We calculated elastic constant C12, formation energy, volume per atom and Young's modulus for 7 crystals that contain zirconium. The method was PET-OMat-S+D3(BJ) and the program was UPET. The results are collected in the table below.

```json
[
  {"crystal": "ZrS2 (CdI2 type)", "C12 (GPa)": 28.8, "formation energy (eV/atom)": -1.6712, "volume per atom (Å³)": 21.8, "Young's modulus (GPa)": 67.6},
  {"crystal": "Zr2Sn3Se5S5 (P3m1)", "C12 (GPa)": 30.0, "formation energy (eV/atom)": -0.8839, "volume per atom (Å³)": 23.9, "Young's modulus (GPa)": 52.5},
  {"crystal": "ZrHf2Se5S (P3m1)", "C12 (GPa)": 28.1, "formation energy (eV/atom)": -1.3969, "volume per atom (Å³)": 23.9, "Young's modulus (GPa)": 69.1},
  {"crystal": "Zr3HfSe7S (P3m1)", "C12 (GPa)": 25.8, "formation energy (eV/atom)": -1.3852, "volume per atom (Å³)": 24.0, "Young's modulus (GPa)": 69.0},
  {"crystal": "Zr3HfSe8 (P-3m1)", "C12 (GPa)": 25.0, "formation energy (eV/atom)": -1.3453, "volume per atom (Å³)": 24.4, "Young's modulus (GPa)": 70.8},
  {"crystal": "ZrPI (P3m1)", "C12 (GPa)": 15.4, "formation energy (eV/atom)": -0.9425, "volume per atom (Å³)": 26.7, "Young's modulus (GPa)": 46.7},
  {"crystal": "ZrZnI6 (R3)", "C12 (GPa)": 12.8, "formation energy (eV/atom)": -1.0661, "volume per atom (Å³)": 36.4, "Young's modulus (GPa)": 20.1}
]
```

Of all the crystals here, Zr2Sn3Se5S5 has the highest elastic constant C12, with 30.0 GPa. The lowest elastic constant C12 is found for ZrZnI6, with 12.8 GPa. The volume per atom and the elastic constant C12 tend to move in opposite directions. A crystal with a larger volume per atom usually has a lower elastic constant C12. Zr2Sn3Se5S5 and ZrS2 go against this tendency. Zr2Sn3Se5S5 has the larger volume per atom of the two (23.9 Å³ and 21.8 Å³), but its elastic constant C12 of 30.0 GPa is higher than that of ZrS2, which is 28.8 GPa. The 4 crystals that contain sulfur have a mean elastic constant C12 of 28.2 GPa. For the rest, the mean is 17.7 GPa.